## The mean nearest-neighbour distance and surface energy of films with (110) faces

In this section we look at 9 films with (110) faces, whose mean nearest-neighbour distance and surface energy were calculated with SevenNet-0 in SevenNet and are given in the table below.

| crystal | crystal structure | film | mean nearest-neighbour distance (Å) | surface energy (J/m²) |
|---|---|---|---|---|
| YN(110) | rock salt | 6.9 Å | 2.2438 | 1.70 |
| NbC(110) | zinc blende | 6.8 Å | 2.0625 | 1.87 |
| In3As2P(110) | C222_1 | 5.7 Å | 2.6123 | 0.53 |
| ZrN(110) | rock salt | 6.5 Å | 2.1561 | 2.00 |
| SrS(110) | rock salt | 12.7 Å | 2.9367 | 0.77 |
| CrB4(110) | Immm | 7.2 Å | 1.7717 | 2.40 |
| BeFeNi2(110) | P4/mmm | 7.2 Å | 2.2903 | 1.91 |
| SrCu2Sb2(110) | P4/nmm | 6.8 Å | 2.7328 | 0.46 |
| YHg(110) | CsCl type | 13.0 Å | 3.1932 | 0.62 |

In most cases, a crystal with a larger mean nearest-neighbour distance has a lower surface energy, though this should be read as a tendency rather than a strict rule. SrS(110) is one case that doesn't fit. Its mean nearest-neighbour distance of 2.9367 Å is larger than the 2.6123 Å of In3As2P(110). Its surface energy of 0.77 J/m² is higher than the 0.53 J/m² of In3As2P(110). The surface energy ranges from 0.46 J/m² for SrCu2Sb2(110) up to 2.40 J/m² for CrB4(110).